### Table of Fermi velocity and mean nearest-neighbour distance for crystals of three elements

Using VASP at the PBE level, we calculated the Fermi velocity and mean nearest-neighbour distance of 7 crystals of three elements. The results are tabulated below. The calculations do not produce the mean atomic mass, which is determined by the formula of each crystal.

```json
[
  {"crystal": "InCuAg (R3m)", "mean Fermi velocity (×10⁵ m/s)": 10.8, "mean nearest-neighbour distance (Å)": 2.73, "mean atomic mass (u)": 95.4},
  {"crystal": "CoAg2Ru (Heusler)", "mean Fermi velocity (×10⁵ m/s)": 2.8, "mean nearest-neighbour distance (Å)": 2.72, "mean atomic mass (u)": 93.9},
  {"crystal": "LiTiO2 (P4/mmm)", "mean Fermi velocity (×10⁵ m/s)": 5.3, "mean nearest-neighbour distance (Å)": 1.99, "mean atomic mass (u)": 21.7},
  {"crystal": "ZrGeN2 (P4/mmm)", "mean Fermi velocity (×10⁵ m/s)": 6.7, "mean nearest-neighbour distance (Å)": 2.29, "mean atomic mass (u)": 48.0},
  {"crystal": "EuZnSe2 (R-3m)", "mean Fermi velocity (×10⁵ m/s)": 1.3, "mean nearest-neighbour distance (Å)": 2.83, "mean atomic mass (u)": 93.8},
  {"crystal": "Li2GaRh (F-43m)", "mean Fermi velocity (×10⁵ m/s)": 7.6, "mean nearest-neighbour distance (Å)": 2.60, "mean atomic mass (u)": 46.6},
  {"crystal": "TaWMo (I4mm)", "mean Fermi velocity (×10⁵ m/s)": 8.0, "mean nearest-neighbour distance (Å)": 2.76, "mean atomic mass (u)": 153.6}
]
```

Crystals with a larger mean nearest-neighbour distance generally have a higher mean atomic mass as well, although the trend is not without exceptions. Compare EuZnSe2 with InCuAg: the former has the larger mean nearest-neighbour distance, at 2.83 Å against 2.73 Å, but its mean atomic mass of 93.8 u is lower than the 95.4 u of InCuAg. At 2.83 Å, the mean nearest-neighbour distance of EuZnSe2 is the largest in the set. At the other end, LiTiO2 has a mean nearest-neighbour distance of 1.99 Å.